Using SIESTA 5.4.2 with RPBE, we computed the densities of states near the Fermi level of 9 crystals of space group Pmm2. The results are listed in the table. Before these calculations, all structures had been relaxed with PBEsol. The mean atomic mass was not calculated in the runs. It was worked out from the chemical formula.

\begin{tabular}{lrr}
\hline
crystal & mean atomic mass (u) & DOS within 0.2 eV of the Fermi level (states/eV per atom) \\
\hline
NiIrSi2 & 76.8 & 0.29 \\
Ga2Cd3Pt3 & 132.7 & 0.32 \\
ZrHf2TiSi4 & 76.1 & 0.42 \\
ZrHf2TaSi4 & 92.7 & 0.44 \\
ZrHf2NbSi4 & 81.7 & 0.47 \\
ZrHf2WSi4 & 93.0 & 0.49 \\
ZrHf2VSi4 & 76.4 & 0.51 \\
PtRhMo2 & 122.5 & 0.86 \\
TiNbAl2Co4 & 53.8 & 0.93 \\
\hline
\end{tabular}

I looked for a link between mean atomic mass and density of states near the Fermi level but found none that was clear in these data. The highest density of states near the Fermi level in the table was found for TiNbAl2Co4, at 0.93 states/eV per atom, while the lowest density of states near the Fermi level was that of NiIrSi2, at 0.29 states/eV per atom. The density of states near the Fermi level decreased steadily along the series ZrHf2VSi4 0.51 states/eV per atom, ZrHf2NbSi4 0.47 states/eV per atom, ZrHf2TaSi4 0.44 states/eV per atom, in which one element moved down its group.